Below are 11 crystals of three elements with their formation energy, Debye temperature, density and shear modulus. All values were calculated with PET-OMat-S in UPET.

```json
[
  {"crystal": "PdPt3S4", "structure": "Fmmm", "formation energy (eV/atom)": -0.43, "elastic Debye temperature (K)": 232.27, "density (g/cm³)": 8.91, "shear modulus (GPa)": 30.51},
  {"crystal": "MnAlCo2", "structure": "Pm-3m", "formation energy (eV/atom)": -0.34, "elastic Debye temperature (K)": 531.92, "density (g/cm³)": 7.17, "shear modulus (GPa)": 94.23},
  {"crystal": "Mn2FeCo5", "structure": "C2/m", "formation energy (eV/atom)": 0.05, "elastic Debye temperature (K)": 439.70, "density (g/cm³)": 8.33, "shear modulus (GPa)": 74.03},
  {"crystal": "Al10CuMo", "structure": "R-3", "formation energy (eV/atom)": -0.08, "elastic Debye temperature (K)": 379.49, "density (g/cm³)": 3.79, "shear modulus (GPa)": 30.37},
  {"crystal": "CuAgBr2", "structure": "R3m", "formation energy (eV/atom)": -0.39, "elastic Debye temperature (K)": 130.46, "density (g/cm³)": 5.13, "shear modulus (GPa)": 6.88},
  {"crystal": "Hg3TeSe2", "structure": "P3m1", "formation energy (eV/atom)": -0.17, "elastic Debye temperature (K)": 140.58, "density (g/cm³)": 7.48, "shear modulus (GPa)": 13.57},
  {"crystal": "AlCo2Pt", "structure": "Pmmm", "formation energy (eV/atom)": -0.28, "elastic Debye temperature (K)": 366.79, "density (g/cm³)": 11.05, "shear modulus (GPa)": 73.16},
  {"crystal": "ZnSiN2", "structure": "P3m1", "formation energy (eV/atom)": -0.52, "elastic Debye temperature (K)": 657.27, "density (g/cm³)": 4.68, "shear modulus (GPa)": 89.94},
  {"crystal": "Mn4SbAs3", "structure": "P-6m2", "formation energy (eV/atom)": -0.18, "elastic Debye temperature (K)": 290.54, "density (g/cm³)": 6.83, "shear modulus (GPa)": 35.44},
  {"crystal": "Mg3AlSi8", "structure": "R-3m", "formation energy (eV/atom)": 0.09, "elastic Debye temperature (K)": 488.05, "density (g/cm³)": 2.35, "shear modulus (GPa)": 36.58},
  {"crystal": "MnIrB4", "structure": "Pmm2", "formation energy (eV/atom)": -0.26, "elastic Debye temperature (K)": 643.47, "density (g/cm³)": 9.36, "shear modulus (GPa)": 147.94}
]
```

ZnSiN2 has the highest Debye temperature in the table, at 657.27 K, and CuAgBr2 the lowest, at 130.46 K. In most cases a higher shear modulus goes with a higher Debye temperature, although there are exceptions. There are exceptions, such as Mn4SbAs3 compared with Al10CuMo. The shear modulus is higher for Mn4SbAs3, at 35.44 GPa rather than 30.37 GPa, and yet the Debye temperature is lower, at 290.54 K rather than 379.49 K.